Change in volume per atom and distance to the site's neighbours of point defects in crystals that contain aluminium

Using MACE-MPA-0 as implemented in MACE 0.3.16, we computed the change in volume per atom and distance to the site's neighbours of 6 point defects in crystals that contain aluminium, and the table shows them side by side.

| crystal | crystal structure | defect | change in volume (%) | mean distance to neighbours (Å) |
|---|---|---|---|---|
| Sc2AlInN4 | C2/m | Sr-doped, cell of 32 atoms | 3.60 | 2.43 |
| AlGa2As3 | Cm | Cd-doped, cell of 24 atoms | 2.56 | 2.62 |
| AlNi | CsCl type | 6.25% Ga | 0.20 | 2.51 |
| AlInAs2 | P-4m2 | 12.5% Si | 0.13 | 2.52 |
| Al4CoNiPt2 | Amm2 | Fe-doped, +1.5% biaxial strain in the (001) plane, cell of 32 atoms | -0.24 | 2.73 |
| AlGaPN | Pmm2 | Zn-doped, cell of 32 atoms | -0.41 | 2.21 |

No clear link between distance to the site's neighbours and change in volume per atom emerges from these rows. The largest distance to the site's neighbours in the table belongs to Fe-doped Al4CoNiPt2, at 2.73 Å, and the smallest distance to the site's neighbours to Zn-doped AlGaPN, at 2.21 Å.